Using SevenNet with SevenNet-l3i5, I calculated the minimum optical phonon frequency and lattice parameter a of 9 crystals of space group P6_3/mmc that contain platinum, and these are the values.

```
crystal	min. optical phonon at Γ (cm⁻¹)	a (Å)
Ta2Al3Pt	62	5.232
AlPt2	51	4.353
YGaPt2	35	4.407
Cr3Pt	-38	5.371
MnPtGe	-64	4.329
NiPtGe	-85	4.092
CoPtSi	-123	3.990
PdPtSi	-152	4.184
NiPtSi	-155	3.919
```

- The lattice parameter a and the minimum optical phonon frequency tend to go together: a larger lattice parameter a mostly comes with a higher minimum optical phonon frequency.
- An exception to this tendency: Cr3Pt has a lattice parameter a of 5.371 Å, above the 4.353 Å of AlPt2, but its minimum optical phonon frequency (-38 cm⁻¹) is lower than that of AlPt2 (51 cm⁻¹).
- For the 3 crystals that contain silicon, the minimum optical phonon frequency averages -143 cm⁻¹, while the others average -6 cm⁻¹.

Negative entries in the phonon table mark imaginary frequencies. They show that the structure is not stable in this form.